Calculations with MACE-MPA-0 in MACE supply the maximum zone-centre phonon frequency without LO shift and Poisson's ratio of 7 crystals of two elements, and the table collects the results.

\begin{tabular}{lrrr}
\hline
crystal & structure & max. phonon at Γ, no LO shift (cm⁻¹) & Poisson's ratio \\
\hline
IrO2 & rutile & 660.93 & 0.36 \\
TiB & rock salt & 479.18 & 0.28 \\
Ge3Pb & P-6m2 & 245.74 & 0.34 \\
TaW6 & C2/m & 203.52 & 0.33 \\
TaAs2 & I4/mmm & 199.91 & 0.24 \\
ScBi & rock salt & 176.46 & 0.26 \\
NaCl & rock salt & 145.85 & 0.23 \\
\hline
\end{tabular}

- The table suggests that the maximum zone-centre phonon frequency without LO shift follows the Poisson's ratio in the same direction, so that a higher Poisson's ratio generally goes along with a higher maximum zone-centre phonon frequency without LO shift.
- Ge3Pb and TiB run against this tendency. Ge3Pb has the higher Poisson's ratio (0.34 against 0.28), while its maximum zone-centre phonon frequency without LO shift of 245.74 cm⁻¹ is lower than the 479.18 cm⁻¹ of TiB.
- IrO2 stands out with a Poisson's ratio of 0.36, the highest in the table, while the Poisson's ratio of NaCl, at 0.23, is the lowest.